Elastic constant C11 and mean nearest-neighbour distance: values for crystals that contain nickel

The following entries cover 12 crystals that contain nickel. Their elastic constant C11 and mean nearest-neighbour distance are calculated values, obtained with PET-OMat-S in UPET.

| crystal | structure | C11 (GPa) | mean nearest-neighbour distance (Å) |
|---|---|---|---|
| Co2Ni3Ru3 | P-4m2 | 285.12 | 2.55 |
| Co3Ni4Ge4 | P3m1 | 268.34 | 2.37 |
| Co7Ni | Fm-3m | 241.73 | 2.48 |
| CoNiPdWSi8 | R3m | 205.05 | 2.37 |
| ZnNi2Si | Heusler | 193.96 | 2.46 |
| GaNi5Hg4 | P4/m | 158.47 | 2.59 |
| Al5NiCu | R3m | 139.10 | 2.61 |
| InNi2BiSb2 | R3m | 110.79 | 2.70 |
| BaNiCuAs2 | I-4m2 | 110.17 | 2.62 |
| MnInNiAu | F-43m | 109.13 | 2.75 |
| Ni3Au5Sn8 | P-3m1 | 106.50 | 2.67 |
| In2NiAu | P3m1 | 56.22 | 2.69 |

A higher elastic constant C11 generally goes with a smaller mean nearest-neighbour distance in this table, with some exceptions. One exception is Co2Ni3Ru3: its elastic constant C11 of 285.12 GPa is higher than the 205.05 GPa of CoNiPdWSi8, but its mean nearest-neighbour distance, 2.55 Å, is larger than that of CoNiPdWSi8, 2.37 Å. Calculations of this kind do not show whether all of these crystals can be made, and some exist only on paper.